This brief covers 7 crystals of space group P3m1 that contain tin. For each, it gives density of states near the Fermi level, maximum zone-centre phonon frequency without LO shift, formation energy and Fermi velocity. The values come from r2SCAN calculations run in the unnamed plane-wave code.

```
crystal   DOS within 0.2 eV of the Fermi level (states/eV per atom)  max. phonon at Γ, no LO shift (cm⁻¹)  formation energy (eV/atom)  mean Fermi velocity (×10⁵ m/s)
AgPdSnSb                                                       0.38                                   180                      -0.214                           8.605
AuPdSnSb                                                       0.38                                   179                      -0.283                           8.971
InAuPtSn                                                       0.42                                   180                      -0.422                           9.033
Cu2AuSn                                                        0.35                                   216                       0.268                           9.397
CuPdSnSb                                                       0.35                                   216                      -0.239                           9.449
InAgAuSn                                                       0.32                                   162                      -0.112                          10.845
InCuAuSn                                                       0.31                                   202                      -0.137                          11.037
```

At the top of the formation energy range is Cu2AuSn, with 0.268 eV/atom. At the bottom is InAuPtSn, with -0.422 eV/atom. Sorting by formation energy roughly reverses the order by density of states near the Fermi level. The crystals with a higher formation energy mostly show a lower density of states near the Fermi level. Cu2AuSn and InCuAuSn form an exception. Cu2AuSn has a higher formation energy (0.268 eV/atom against -0.137 eV/atom). Its density of states near the Fermi level is higher all the same (0.35 states/eV per atom against 0.31 states/eV per atom).

The results do not establish that every crystal can be made. Some exist only on paper.